### Listing of density, effective hole mass and mean nearest-neighbour distance for crystals of space group Cm

We calculate density, effective hole mass and mean nearest-neighbour distance for 16 crystals of space group Cm with PBEsol, using the unnamed plane-wave code, and list them below.

| crystal | density (g/cm³) | hole mass (mₑ) | mean nearest-neighbour distance (Å) |
|---|---|---|---|
| GdAl2GaO6 | 5.552 | 1.88 | 1.86 |
| SiGe3Sn2N8 | 6.564 | 0.83 | 1.95 |
| ZrHfSi2C4 | 6.155 | 2.04 | 1.95 |
| HfSiC2 | 7.535 | 1.42 | 1.96 |
| Ge2SnC3 | 6.292 | 0.32 | 2.00 |
| Al2Ga3InP6 | 3.670 | 0.27 | 2.31 |
| Al5Ga3As4P4 | 3.621 | 0.31 | 2.36 |
| AlGa4InAs2P4 | 4.415 | 0.20 | 2.39 |
| Al5In2AsP6 | 3.362 | 0.43 | 2.39 |
| AlGaIn3P5 | 4.267 | 0.19 | 2.42 |
| Ga3In4AsP6 | 4.715 | 0.13 | 2.43 |
| AlGa4SbAs3P | 4.880 | 0.27 | 2.44 |
| Al3In3SbAs4P | 4.700 | 0.17 | 2.48 |
| Al5In2Sb4AsP2 | 4.383 | 0.27 | 2.52 |
| Zn2CdTe2Se | 5.745 | 0.17 | 2.54 |
| Sc2Ge2Te4Se | 5.652 | 0.15 | 2.76 |

- As a rule, where the mean nearest-neighbour distance is larger, the effective hole mass is smaller.
- Not every pair follows the rule. The mean nearest-neighbour distance of Al5In2Sb4AsP2 is larger than that of AlGaIn3P5, 2.52 Å against 2.42 Å, yet its effective hole mass, 0.27 mₑ, is larger than that of AlGaIn3P5, 0.19 mₑ.
- Crystals that contain silicon (3 in the table) average 1.43 mₑ in effective hole mass, against 0.37 mₑ for the others.